We calculated the minimum direct gaps of 10 crystals that contain germanium with SCAN in VASP. The table reports the results. The structures used here come from an earlier relaxation with rev-vdW-DF2. The column of mean atomic masses is taken from the formulas rather than computed.

```
crystal     structure  mean atomic mass (u)  minimum direct gap (eV)
Ge2BiSbTe5       P3m1                 123.8                     0.31
GeSb2Te4          R3m                 118.1                     0.22
GeSb2Te3Se         Cm                 111.1                     0.20
GeSnSe2        Cmc2_1                  87.3                     0.35
GeBiSbS4          R3m                  75.9                     0.30
GaGe2BiS5        P3m1                  64.9                     0.71
Ge2SeS         Pmn2_1                  64.1                     1.23
GeSnS2         Cmc2_1                  63.9                     1.22
GeSnO2         Cmc2_1                  55.8                     2.42
ZnGeO2         Cmc2_1                  42.5                     2.37
```

At 2.42 eV, the minimum direct gap of GeSnO2 is the largest in the table. At the other end stands GeSb2Te3Se, with 0.20 eV. Where the minimum direct gap is larger, the mean atomic mass is usually lower.

Compare Ge2BiSbTe5 with GeSb2Te3Se. The minimum direct gap is 0.31 eV for Ge2BiSbTe5 and 0.20 eV for GeSb2Te3Se. The mean atomic mass, however, is 123.8 u for Ge2BiSbTe5 and 111.1 u for GeSb2Te3Se, so it is higher for Ge2BiSbTe5. Down the group, the minimum direct gap decreases without interruption: GeSnO2 2.42 eV, GeSnS2 1.22 eV, GeSnSe2 0.35 eV. The 4 crystals that contain antimony have a mean minimum direct gap of 0.26 eV. The others average 1.38 eV.